For each of 11 crystals of space group P2/m, the workflow calculated the shear modulus and maximum zone-centre phonon frequency without LO shift with MACE-MPA-0, using MACE 0.3.16. The results are collected in the following table.

| crystal | shear modulus (GPa) | max. phonon at Γ, no LO shift (cm⁻¹) |
|---|---|---|
| Nb5W | 26.48 | 200 |
| Y2Sc2AlInSb6 | 26.86 | 183 |
| Zn4Te2SeS | 26.91 | 184 |
| CoCu5 | 55.65 | 237 |
| ZnCoPt2O4 | 57.22 | 509 |
| MgCoPt2O4 | 59.08 | 491 |
| MnFe3 | 80.95 | 227 |
| Ni5Pd | 86.10 | 275 |
| TaWMo2 | 115.58 | 225 |
| Sc5Al3N8 | 137.49 | 682 |
| VFeB8 | 221.82 | 885 |

Across the table, crystals with a higher shear modulus mostly have a higher maximum zone-centre phonon frequency without LO shift as well, although the link is not strict. The comparison between TaWMo2 and ZnCoPt2O4 departs from this pattern, since TaWMo2 has the higher shear modulus, 115.58 GPa against 57.22 GPa, while its maximum zone-centre phonon frequency without LO shift is lower, 225 cm⁻¹ against 509 cm⁻¹. Of the crystals in the table, VFeB8 has the highest shear modulus, at 221.82 GPa, and Nb5W the lowest shear modulus, at 26.48 GPa.